## Table of density of states near the Fermi level, change in volume per atom and substitution energy for boron-doped crystals

The following table covers 12 boron-doped crystals and gives their density of states near the Fermi level, change in volume per atom and substitution energy as calculated with r2SCAN in the unnamed code.

| crystal | crystal structure | defect | DOS within 0.4 eV of the Fermi level (states/eV per atom) | change in volume (%) | substitution energy (eV) |
|---|---|---|---|---|---|
| HfWGeC | R3m | B-doped, cell of 28 atoms | 0.327 | 0.50 | 0.071 |
| Zr2W2C3 | R3m | B-doped, cell of 28 atoms | 0.350 | 0.63 | 0.118 |
| Si11Pb | P3m1 | B-doped, cell of 48 atoms | 0.053 | -1.77 | 0.515 |
| TaNb2SiC4 | P3m1 | B-doped, cell of 32 atoms | 0.357 | 0.73 | 0.726 |
| Si8GeC7 | Pm | B-doped, cell of 32 atoms | 0.014 | -2.20 | 0.753 |
| Nb2C | CdI2 type | B-doped, −1% biaxial strain in the (0001) plane, cell of 27 atoms | 0.427 | 0.22 | 0.842 |
| Ti3AlC | Pm-3m | B-doped, cell of 35 atoms | 0.604 | 0.88 | 1.162 |
| ZrHfC2 | R-3m | B-doped, cell of 28 atoms | 0.163 | 0.73 | 1.365 |
| ScTaC2 | R-3m | B-doped, cell of 28 atoms | 0.177 | 0.82 | 1.379 |
| Ti2GaC | P6_3/mmc | B-doped, cell of 32 atoms | 0.380 | 0.91 | 1.585 |
| TaSi5C6 | P3m1 | B-doped, cell of 48 atoms | 0.184 | 0.96 | 2.014 |
| NbSi5C6 | P3m1 | B-doped, cell of 48 atoms | 0.204 | 0.95 | 2.027 |

B-doped NbSi5C6 has the highest substitution energy in the table, at 2.027 eV, and B-doped HfWGeC the lowest, at 0.071 eV. Crystals with a larger change in volume per atom mostly have a higher substitution energy as well. B-doped HfWGeC and B-doped Si8GeC7 go the other way. B-doped HfWGeC has the larger change in volume per atom, 0.50 % against -2.20 %, and still its substitution energy is lower, 0.071 eV against 0.753 eV. Each defect is neutral, and its energy counts atoms as exchanged with the pure elements.